Films that contain nitrogen: surface energy and mean nearest-neighbour distance

Each row of the table is one of 8 films that contain nitrogen, and the columns give its surface energy and mean nearest-neighbour distance. The numbers were calculated in UPET with PET-OMAD-S+D3(BJ).

| crystal | crystal structure | film | surface energy (J/m²) | mean nearest-neighbour distance (Å) |
|---|---|---|---|---|
| Si3N4(0001) | P6_3/m | 4.4 Å | 3.3 | 1.667 |
| GaN(110) | zinc blende | 7.9 Å | 2.3 | 1.896 |
| GaInN2(11-20) | R-3m | 7.9 Å | 2.2 | 2.085 |
| ScGaN2(11-20) | P3m1 | 5.0 Å | 1.9 | 1.925 |
| Sc2AlInN4(11-20) | P3m1 | 3.5 Å | 1.8 | 1.939 |
| ScInN2(110) | P4/mmm | 11.3 Å | 1.6 | 2.223 |
| YSc2In2N5(010) | Imm2 | 9.4 Å | 1.5 | 2.240 |
| BaCSNCl(010) | P2_1/m | 4.6 Å | 0.4 | 1.934 |

The surface energy ranges from 0.4 J/m² for BaCSNCl(010) to 3.3 J/m² for Si3N4(0001). Across the table, a larger mean nearest-neighbour distance tends to go with a lower surface energy.

Compare GaInN2(11-20) with BaCSNCl(010). Although GaInN2(11-20) has the larger mean nearest-neighbour distance (2.085 Å, against 1.934 Å), its surface energy of 2.2 J/m² is higher than the 0.4 J/m² of BaCSNCl(010). With mean nearest-neighbour distances of 1.925 Å and 1.934 Å, ScGaN2(11-20) and BaCSNCl(010) are nearly alike in this respect. Their surface energies, however, are 1.9 J/m² and 0.4 J/m².